# On the lattice parameter a and density of crystals with the fluorite structure

This table holds calculated lattice parameter a and density for 17 crystals with the fluorite structure, obtained with revPBE in GPAW.

| crystal | a (Å) | density (g/cm³) |
|---|---|---|
| CaF2 | 5.59 | 2.98 |
| MgF2 | 5.05 | 3.21 |
| TiH2 | 4.44 | 3.78 |
| NbAl2 | 6.28 | 3.93 |
| SrF2 | 5.94 | 3.98 |
| BaF2 | 6.35 | 4.55 |
| VH2 | 4.24 | 4.61 |
| TiO2 | 4.86 | 4.61 |
| NiSi2 | 5.47 | 4.65 |
| VO2 | 4.79 | 5.01 |
| CdF2 | 5.54 | 5.89 |
| NbH2 | 4.56 | 6.63 |
| NiCu2 | 5.55 | 7.23 |
| SnO2 | 5.16 | 7.30 |
| LuH2 | 5.05 | 9.13 |
| PtSn2 | 6.58 | 10.10 |
| HfO2 | 5.12 | 10.42 |

The smallest lattice parameter a in the table belonged to VH2 (4.24 Å), the largest to PtSn2 (6.58 Å). The values showed no evident connection between density and lattice parameter a. For MgF2 5.05 Å, CaF2 5.59 Å, SrF2 5.94 Å, BaF2 6.35 Å, the lattice parameter a went up with each step down the group.